The unnamed code was used to compute the substitution energy, maximum gap near the Fermi level and change in volume per atom of 16 cadmium-doped crystals with PBEsol. The table collects the results.

| crystal | crystal structure | defect | substitution energy (eV) | max. gap near the Fermi level (eV) | change in volume (%) |
|---|---|---|---|---|---|
| Pt2Bi2O7 | Fd-3m | Cd-doped, cell of 44 atoms | -0.2 | 0.7 | -1.35 |
| Sc2GaN3 | Cmc2_1 | Cd-doped, cell of 36 atoms | 5.7 | 1.4 | 1.02 |
| YGaO3 | Pnma | Cd-doped, cell of 40 atoms | 4.4 | 3.4 | 2.59 |
| Ba3In2O5F2 | I4/mmm | Cd-doped, cell of 24 atoms | 2.6 | 1.5 | 0.44 |
| PbTiO3 | P4mm | Cd-doped, cell of 40 atoms | 8.8 | 1.9 | 6.55 |
| GaIn3P4 | Amm2 | Cd-doped, cell of 32 atoms | 1.0 | 0.5 | -0.30 |
| Ga2InN3 | Cm | Cd-doped, cell of 24 atoms | 2.0 | 0.6 | 0.01 |
| ZrO2 | P4_2/nmc | Cd-doped, cell of 48 atoms | 11.1 | 3.9 | 0.95 |
| SiO2 | P4_12_12 | Cd-doped, cell of 24 atoms | 10.4 | 4.7 | 9.06 |
| Mg2InAgTe4 | I-42m | Cd-doped, cell of 40 atoms | 0.7 | 1.1 | -0.22 |
| Si2N2O | Cmc2_1 | Cd-doped, cell of 40 atoms | 8.8 | 4.1 | 2.60 |
| Mg3Zn2O5 | I4/mmm | Cd-doped, cell of 50 atoms | 4.0 | 2.0 | 1.66 |
| GaAlP2 | R3m | Cd-doped, cell of 28 atoms | 1.4 | 0.5 | 1.04 |
| GaN | zinc blende | Cd-doped, cell of 32 atoms | 3.7 | 1.4 | 2.07 |
| ZnCu2GeS4 | I-42m | Cd-doped, cell of 40 atoms | 0.4 | 0.4 | 1.28 |
| AlAgS2 | P3m1 | Cd-doped, cell of 36 atoms | 2.5 | 1.2 | 1.83 |

Crystals with a larger change in volume per atom mostly have a higher substitution energy as well. The rule is not strict, though. Cd-doped GaN and Cd-doped ZrO2 go against the trend. The change in volume per atom is 2.07 % for Cd-doped GaN and 0.95 % for Cd-doped ZrO2. But the substitution energy is 3.7 eV for Cd-doped GaN and 11.1 eV for Cd-doped ZrO2, so it is lower for Cd-doped GaN. The same happens with Cd-doped ZnCu2GeS4 and Cd-doped Ba3In2O5F2. Of the two, Cd-doped ZnCu2GeS4 has the larger change in volume per atom (1.28 % against 0.44 %). Its substitution energy, though, is lower: 0.4 eV against 2.6 eV. The defects are neutral. Their energies are for atoms exchanged with the pure elements.